Below are 16 crystals of space group P4/mmm that contain oxygen with their minimum optical phonon frequency, elastic constant C11 and bulk modulus. Every value comes from a PBE calculation in the unnamed code.

| crystal | min. optical phonon at Γ (cm⁻¹) | C11 (GPa) | bulk modulus (GPa) |
|---|---|---|---|
| Ba2ZrPbO6 | 65.0 | 244.2 | 125.68 |
| Sr2GaSbO6 | 82.3 | 282.6 | 138.84 |
| BaLaCu2O6 | 81.6 | 239.3 | 142.54 |
| BaSrGe2O6 | 114.3 | 250.3 | 146.92 |
| Ba2TiSnO6 | −283.4 | 262.4 | 147.98 |
| KLaHf2O6 | −74.0 | 307.3 | 161.67 |
| Al2SnPbO6 | −191.4 | 194.9 | 164.36 |
| Ca2ZrTiO6 | −253.9 | 283.2 | 164.61 |
| BaSrNb2O6 | 67.2 | 276.7 | 171.76 |
| K2TaVO6 | −563.8 | 372.2 | 177.51 |
| KLaNb2O6 | 43.2 | 333.6 | 177.70 |
| LiLaTi2O6 | −214.8 | 321.5 | 179.63 |
| LaTi2CuO6 | −115.0 | 318.2 | 184.52 |
| SrCaTa2O6 | −79.1 | 385.1 | 185.20 |
| MgHfAl2O6 | −219.9 | 385.9 | 199.49 |
| WMoO6 | −408.2 | 577.6 | 222.17 |

- The bulk modulus ranges from 125.68 GPa for Ba2ZrPbO6 to 222.17 GPa for WMoO6.
- In general, the elastic constant C11 is higher where the bulk modulus is higher, though not in every case.
- Al2SnPbO6 and Sr2GaSbO6 go against the tendency. With 164.36 GPa against 138.84 GPa, the bulk modulus of Al2SnPbO6 is higher, while its elastic constant C11, 194.9 GPa, is lower than that of Sr2GaSbO6, 282.6 GPa.
- For the bulk modulus, the mean is 146.98 GPa over the 5 crystals that contain barium and 177.79 GPa over all others.

Read the negative frequencies in this table as imaginary ones. An imaginary phonon frequency signals that the structure is not stable in its present form.